# Computed shear modulus, formation energy and transverse speed of sound for crystals that contain lead

Here are the calculated shear modulus, formation energy and transverse speed of sound of 21 crystals that contain lead. Method: LDA, run in CP2K.

| crystal | shear modulus (GPa) | formation energy (eV/atom) | transverse speed of sound (km/s) |
|---|---|---|---|
| Pb6SeS5 (P-3m1) | 36 | −0.60 | 2.09 |
| GePb2 (fluorite) | 4 | 0.18 | 0.69 |
| SnPb2TeS2 (C2/c) | 31 | −0.44 | 2.02 |
| SiGe2Pb (Pmm2) | 40 | 0.20 | 2.51 |
| Cd3PbS4 (Pm-3m) | 37 | −0.57 | 2.33 |
| Pb3Se2S (Immm) | 35 | −0.54 | 2.01 |
| CdPb2Te2S (P-3m1) | 24 | −0.40 | 1.73 |
| Ge5Pb (I-4m2) | 40 | 0.11 | 2.47 |
| Pb3SeS2 (I4/mmm) | 36 | −0.57 | 2.07 |
| SnPb2TeS2 (C2/m) | 32 | −0.45 | 2.06 |
| SnPbSeS (R3m) | 36 | −0.50 | 2.23 |
| Si2Ge2PbC (Imm2) | 65 | 0.30 | 3.24 |
| Si4Ge6SnPb (Pmm2) | 50 | 0.08 | 3.08 |
| CaPbO3 (R-3) | 53 | −2.08 | 2.72 |
| Si5Pb (P3m1) | 46 | 0.19 | 3.23 |
| Pb2SeS (R-3m) | 36 | −0.56 | 2.06 |
| LaSnPb2 (P4/mmm) | 27 | −0.55 | 1.64 |
| CdPbSe2 (R-3m) | 28 | −0.48 | 1.87 |
| PbTe (rock salt) | 31 | −0.37 | 1.90 |
| Pb4TeSe2S (Pmmm) | 33 | −0.48 | 1.95 |
| YCu2Pb (Heusler) | 34 | −0.28 | 1.86 |

The transverse speed of sound is highest for Si2Ge2PbC, with 3.24 km/s, and lowest for GePb2, with 0.69 km/s. Where the shear modulus is higher, the transverse speed of sound is usually higher too. The trend fails for YCu2Pb and SnPb2TeS2 (C2/c). YCu2Pb has the higher shear modulus of the two, 34 GPa against 31 GPa. Still, its transverse speed of sound is lower, at 1.86 km/s against 2.02 km/s. Crystals that contain silicon (4 of them) average 3.02 km/s in transverse speed of sound, the rest 1.98 km/s.